The following table contains elastic constant C33, volume per atom and bulk modulus for 12 crystals that contain gallium. The values were calculated with CP2K 2026.2 at the LDA level. Unlike the other values, the mean atomic mass follows from the chemical formula.

| crystal | structure | C33 (GPa) | mean atomic mass (u) | volume per atom (Å³) | bulk modulus (GPa) |
|---|---|---|---|---|---|
| GaN | P-6m2 | 35.27 | 42 | 12.954 | 101.07 |
| YGaN2 | P3m1 | 187.80 | 47 | 14.300 | 138.03 |
| GaInN2 | P-4m2 | 232.19 | 53 | 13.136 | 167.63 |
| Ga4TeSeS2 | P3m1 | 33.17 | 69 | 23.523 | 33.44 |
| GaSe | P6_3/mmc | 33.94 | 74 | 23.703 | 32.14 |
| AlGaAg2Se4 | I-4 | 78.81 | 79 | 23.628 | 66.95 |
| GaInSe3 | R32 | 107.45 | 84 | 22.953 | 72.97 |
| GaAlSb2 | R3m | 112.33 | 85 | 28.093 | 56.26 |
| AlGa2Sb3 | I-4m2 | 88.02 | 89 | 27.988 | 56.19 |
| GaCd2AgSe4 | I-42m | 73.41 | 90 | 25.610 | 60.91 |
| GaTe | P6_3/mmc | 32.67 | 99 | 29.347 | 27.57 |
| GaTlTeSe | R3m | 40.37 | 120 | 28.970 | 31.06 |

- Where the bulk modulus is higher, the elastic constant C33 is, as a rule, higher too.
- An exception is formed by GaN and GaAlSb2: the bulk modulus of GaN (101.07 GPa) is higher than that of GaAlSb2 (56.26 GPa), yet its elastic constant C33 (35.27 GPa) is lower than that of GaAlSb2 (112.33 GPa).
- The tendency is likewise not followed by Ga4TeSeS2 and GaTlTeSe. The higher bulk modulus is found for Ga4TeSeS2 (33.44 GPa, compared with 31.06 GPa for GaTlTeSe), while the elastic constant C33 of Ga4TeSeS2, 33.17 GPa, is lower than that of GaTlTeSe, 40.37 GPa.